Below are 12 crystals of space group P6_3/mmc with their volume per atom, band gap and density, each calculated with WC using Quantum ESPRESSO 7.5.

```
crystal  volume per atom (Å³)  band gap (eV)  density (g/cm³)
CuScO2                  12.58           2.31            4.636
AlCuO2                   9.99           1.91            5.094
Na2Se                   22.75           1.07            3.040
Na2Te                   27.58           0.97            3.484
NaBC                     9.48           0.82            2.675
LiBC                     7.58           0.81            2.172
ScN                     13.17           0.35            3.718
Si                      20.19           0.30            2.310
Pd                      14.73           0.00           11.999
HfCr2                   14.40           0.00           10.860
ScCr2                   14.36           0.00            5.740
Ti2AlB                  14.80           0.00            3.746
```

The volume per atom is largest for Na2Te (27.58 Å³) and smallest for LiBC (7.58 Å³). Band gap and volume per atom show no clear relation in this table. Mean volume per atom: 19.94 Å³ for the 3 crystals that contain sodium, 13.53 Å³ for the rest.